# Calculated lattice parameter a, minimum optical phonon frequency and density of crystals of the Cu3Au type

The table lists the lattice parameter a, minimum optical phonon frequency and density of 9 crystals of the Cu3Au type, as calculated with PBEsol in VASP.

```json
[
  {"crystal": "Mg3Zn", "a (Å)": 4.29, "min. optical phonon at Γ (cm⁻¹)": 120.5, "density (g/cm³)": 2.91},
  {"crystal": "LuMg3", "a (Å)": 4.57, "min. optical phonon at Γ (cm⁻¹)": 150.6, "density (g/cm³)": 4.31},
  {"crystal": "LaGa3", "a (Å)": 4.39, "min. optical phonon at Γ (cm⁻¹)": 52.5, "density (g/cm³)": 6.81},
  {"crystal": "ZrGa3", "a (Å)": 4.07, "min. optical phonon at Γ (cm⁻¹)": 117.9, "density (g/cm³)": 7.42},
  {"crystal": "InCd3", "a (Å)": 4.45, "min. optical phonon at Γ (cm⁻¹)": 61.5, "density (g/cm³)": 8.50},
  {"crystal": "Fe3Pt", "a (Å)": 3.67, "min. optical phonon at Γ (cm⁻¹)": 142.2, "density (g/cm³)": 12.22},
  {"crystal": "ThRh3", "a (Å)": 4.07, "min. optical phonon at Γ (cm⁻¹)": 113.5, "density (g/cm³)": 13.32},
  {"crystal": "FeAu3", "a (Å)": 4.00, "min. optical phonon at Γ (cm⁻¹)": 74.7, "density (g/cm³)": 16.80},
  {"crystal": "NbPt3", "a (Å)": 3.95, "min. optical phonon at Γ (cm⁻¹)": 107.3, "density (g/cm³)": 18.28}
]
```

Of the listed crystals, NbPt3 has the highest density, at 18.28 g/cm³, and Mg3Zn the lowest, at 2.91 g/cm³. Where the lattice parameter a is larger, the density is usually lower.

Not all crystals follow this pattern. For InCd3, the lattice parameter a is 4.45 Å and thus larger than the 4.29 Å of Mg3Zn, while the density of InCd3 (8.50 g/cm³) is higher than that of Mg3Zn (2.91 g/cm³). Another exception is found for FeAu3 and Fe3Pt. Although FeAu3 has the larger lattice parameter a (4.00 Å against 3.67 Å), its density of 16.80 g/cm³ is higher than that of Fe3Pt (12.22 g/cm³).